**Computed surface energy, ionisation energy, minimum direct gap and electron affinity of films that contain chlorine**

This table covers 7 films that contain chlorine. The columns give surface energy, ionisation energy, minimum direct gap and electron affinity, calculated with PBE using ABINIT 10.8.3.

\begin{tabular}{lrrrrrr}
\hline
crystal & crystal structure & film & surface energy (J/m²) & ionisation energy (eV) & minimum direct gap (eV) & electron affinity (eV) \\
\hline
Cs2SnCl6(111) & Fm-3m & 18.6 Å & 0.1 & 6.85 & 2.7 & 4.2 \\
CsRbPtCl6(110) & F-43m & 3.7 Å & 0.1 & 6.61 & 2.3 & 4.3 \\
CsClO3(100) & Pmn2\_1 & 13.1 Å & 0.1 & 6.26 & 5.3 & 1.1 \\
KCl(110) & CsCl type & 10.9 Å & 0.2 & 5.57 & 4.2 & 1.4 \\
BaHCl(100) & P4/nmm & 8.8 Å & 0.4 & 4.97 & 3.8 & 1.3 \\
Li4AgCl5(100) & I4/mmm & 5.6 Å & 0.3 & 4.78 & 1.4 & 3.4 \\
CaHCl(11-20) & P6\_3/mmc & 5.8 Å & 0.5 & 4.58 & 2.9 & 1.7 \\
\hline
\end{tabular}

As a tendency, a higher ionisation energy goes with a lower surface energy. The tendency does not hold for BaHCl(100) and Li4AgCl5(100). BaHCl(100) has a higher ionisation energy (4.97 eV vs. 4.78 eV). Its surface energy is nonetheless higher (0.4 J/m² vs. 0.3 J/m²). The 3 crystals that contain caesium have a mean surface energy of 0.1 J/m². The others average 0.3 J/m².